### Computed band gap, ionisation energy, electron affinity and mean nearest-neighbour distance for a set of films that contain phosphorus

For 11 films that contain phosphorus, the band gap, ionisation energy, electron affinity and mean nearest-neighbour distance were calculated with PBEsol using VASP 6.6.1, and the results are collected in the following table.

```
crystal	crystal structure	film	band gap (eV)	ionisation energy (eV)	electron affinity (eV)	mean nearest-neighbour distance (Å)
Ba2TlPCl2(11-20)	P-6m2	6.7 Å	0.2	2.764	2.57	2.96
Al4SbAs2P(010)	Cm	4.1 Å	1.8	5.588	3.80	2.39
Al3AsPN(11-20)	P3m1	7.3 Å	1.2	5.312	4.06	2.11
In2B2P3N(11-20)	–	7 Å, N at the surface	0.5	4.591	4.12	1.90
InP(10-10)	wurtzite	10.8 Å	1.0	5.158	4.13	2.51
AlInAsP(11-20)	R3m	8.2 Å	1.2	5.377	4.13	2.41
Al4InAs3P2(11-20)	R3m	8.0 Å	1.1	5.411	4.28	2.41
GaP(110)	zinc blende	21.1 Å	0.9	5.281	4.33	2.34
Ga2In3As3P2(11-20)	R3m	6.2 Å	0.4	5.085	4.72	2.48
AlGa3InP5(11-20)	R3m	5.9 Å	0.4	5.426	5.02	2.36
AlGa2AsP2(010)	Cm	5.9 Å	0.3	5.369	5.09	2.36
```

Comparing the band gap with the mean nearest-neighbour distance across the table reveals no clear trend.